The maximum zone-centre phonon frequency without LO shift, mean nearest-neighbour distance, density and minimum optical phonon frequency shown here for 11 crystals that contain scandium are calculated values. MACE was used, with MACE-MPA-0 as the method.

```
crystal     structure  max. phonon at Γ, no LO shift (cm⁻¹)  mean nearest-neighbour distance (Å)  density (g/cm³)  min. optical phonon at Γ (cm⁻¹)
ScGaO3            R-3                                633.73                               1.9887              4.9                           162.76
KScO2            R-3m                                499.99                               2.3144              3.4                           114.63
MgSc2GeO6      P2_1/c                                662.25                               1.9594              4.5                           108.97
Li2ScTaCo4       R-3m                                470.98                               2.4922              7.6                            90.85
BaSc2ZrO6      P2_1/c                                787.50                               2.0632              4.4                           −79.16
LaScO3           P2/m                                551.37                               2.2022              5.4                          −116.37
ScZnAuO4          R3m                                524.09                               2.0711              6.8                          −134.40
ScTaSn2O6       Fm-3m                                794.97                               2.1837              6.8                          −183.08
Ca2ScTaO6       Fm-3m                                879.64                               2.1637              5.1                          −226.11
Sc4InBN6         P3m1                               1077.06                               1.9804              4.0                          −304.96
LuSc2AlO6      P4/mmm                                850.83                               2.0291              5.3                          −330.56
```

Of all crystals in the table, LuSc2AlO6 has the lowest minimum optical phonon frequency (−330.56 cm⁻¹) and ScGaO3 the highest (162.76 cm⁻¹). In general, the minimum optical phonon frequency is lower where the maximum zone-centre phonon frequency without LO shift is higher. ScGaO3 and Li2ScTaCo4 go against this. Although the maximum zone-centre phonon frequency without LO shift of ScGaO3 (633.73 cm⁻¹) is higher than that of Li2ScTaCo4 (470.98 cm⁻¹), a higher minimum optical phonon frequency is obtained for ScGaO3: 162.76 cm⁻¹ against 90.85 cm⁻¹.

Negative values in the phonon table stand for imaginary frequencies, which means that the structure is not stable in this form.